Using ABINIT with PBE, we obtained the minimum direct gaps of 10 crystals of three elements, listed below. We used structures previously relaxed at the PBEsol level. The mean atomic mass is not a calculated result but follows directly from the formula.

<table>
<tr><th>crystal</th><th>mean atomic mass (u)</th><th>minimum direct gap (eV)</th></tr>
<tr><td>SrTiO3 (cubic perovskite)</td><td>36.7</td><td>2.27</td></tr>
<tr><td>KNbO3 (R3m)</td><td>36.0</td><td>3.06</td></tr>
<tr><td>BaICl (half-Heusler)</td><td>99.9</td><td>4.49</td></tr>
<tr><td>TaAlO4 (P-4m2)</td><td>45.3</td><td>3.14</td></tr>
<tr><td>LuVO4 (I4_1/amd)</td><td>48.3</td><td>2.96</td></tr>
<tr><td>TaSbO5 (Pmma)</td><td>54.7</td><td>0.83</td></tr>
<tr><td>NaRhO2 (R-3m)</td><td>39.5</td><td>1.45</td></tr>
<tr><td>CsCuO (Cmcm)</td><td>70.8</td><td>1.11</td></tr>
<tr><td>CaBrCl (P2/m)</td><td>51.8</td><td>4.80</td></tr>
<tr><td>CsPbCl3 (Amm2)</td><td>89.3</td><td>2.20</td></tr>
</table>

The minimum direct gap is largest for CaBrCl (4.80 eV) and smallest for TaSbO5 (0.83 eV). In this table, the mean atomic mass and the minimum direct gap show no clear relation.